**Crystals that contain phosphorus: minimum direct gaps**

For this exercise we computed the minimum direct gaps of 8 crystals that contain phosphorus with PBE0@PBE, using GPAW 26.7.0, and collected the results in the following table. Before these calculations, all structures were relaxed with a different method, PBEsol. Keep in mind that the mean atomic mass needs no calculation at all: the formula alone determines it.

| crystal | minimum direct gap (eV) | mean atomic mass (u) |
|---|---|---|
| Ga4SbAs2P3 (Cm) | 1.47 | 64 |
| Al8Sb4AsP3 (R3m) | 1.72 | 54 |
| Ca3In2P4 (Pnnm) | 2.14 | 53 |
| K4BeP2 (R-3m) | 2.61 | 32 |
| Al2AsP (P-4m2) | 2.77 | 40 |
| Al3AsP2 (Imm2) | 2.92 | 36 |
| MgGeP2 (Pna2_1) | 3.02 | 40 |
| NbPO5 (P4/nmm) | 6.42 | 29 |

On the whole, the mean atomic mass falls as the minimum direct gap rises: where the minimum direct gap is larger, the mean atomic mass is usually lower. You can see an exception in MgGeP2 and K4BeP2: MgGeP2 has the larger minimum direct gap of the two, 3.02 eV compared with 2.61 eV, and still its mean atomic mass (40 u) is higher than that of K4BeP2 (32 u). The minimum direct gap is largest for NbPO5, at 6.42 eV, and smallest for Ga4SbAs2P3, at 1.47 eV. A mean minimum direct gap of 2.22 eV is found for the 4 crystals that contain arsenic, against 3.55 eV for all the others.